The table lists the density and volume per atom of 16 crystals of two elements, calculated with BEEF-vdW in VASP. The column for the mean atomic mass is derived from the chemical formula of each crystal.

```
crystal               density (g/cm³)  mean atomic mass (u)  volume per atom (Å³)
MoC (NiAs type)                 8.495                    54                10.552
ZrO2 (P4_2/nmc)                 5.827                    41                11.706
SnO2 (P4_2/nmc)                 6.913                    50                12.067
W3N (P6_322)                   17.408                   141                13.486
WSi2 (I4/mmm)                   9.762                    80                13.609
VIr (Cmmm)                     14.541                   122                13.883
IrW (Cmmm)                     20.242                   188                15.425
WGe2 (I4/mmm)                  11.771                   110                15.475
TiPd (Pmma)                     8.052                    77                15.909
PtW3 (Pm-3n)                   19.302                   187                16.058
CeIr3 (R-3m)                   16.256                   179                18.305
BiO2 (I4_1/amd)                 7.250                    80                18.399
ZrTa4 (I4/m)                   14.059                   163                19.253
Mg2Si (antifluorite)            1.986                    26                21.378
TiS2 (R-3m)                     2.801                    37                22.133
PbS2 (I4/mcm)                   6.063                    90                24.771
```

For most crystals in the table, a higher mean atomic mass is accompanied by a higher density. An exception to this tendency is PbS2: its mean atomic mass is higher than that of MoC (90 u against 54 u), yet its density is lower (6.063 g/cm³ against 8.495 g/cm³).

Density is set by mean atomic mass over volume per atom, and the larger volume per atom of PbS2 (24.771 Å³ against 10.552 Å³ for MoC) more than offsets its heavier atoms. As a result, PbS2 is the less dense of the two. The average density differs between the 3 crystals that contain iridium (17.013 g/cm³) and the rest of the table (9.207 g/cm³). At the upper end of the range of density lies IrW with 20.242 g/cm³. At the lower end lies Mg2Si with 1.986 g/cm³.